Crystals that contain oxygen and their calculated Young's modulus, elastic constant C13 and lattice thermal conductivity at 300 K

Calculations with PET-MAD-S 1.6+D3(BJ), carried out in UPET, provide the Young's modulus, elastic constant C13 and lattice thermal conductivity at 300 K of the 7 crystals that contain oxygen listed in the table below.

| crystal | structure | Young's modulus (GPa) | C13 (GPa) | lattice thermal conductivity at 300 K (W/(m K)) |
|---|---|---|---|---|
| PdO2 | CdI2 type | 115 | 42.3 | 135 |
| CaAlPO | P6_3mc | 126 | 52.6 | 13 |
| ScInO3 | R32 | 204 | 119.2 | 12 |
| AlInO3 | R32 | 260 | 123.3 | 10 |
| CaAlAsO | P6_3mc | 119 | 43.9 | 10 |
| CaAlSbO | P6_3mc | 93 | 35.1 | 5 |
| CaAlBiO | P6_3mc | 84 | 30.1 | 4 |

Of the crystals in the table, AlInO3 has the highest Young's modulus (260 GPa) and CaAlBiO the lowest (84 GPa). The ordering of the crystals by elastic constant C13 coincides with their ordering by Young's modulus, without exception.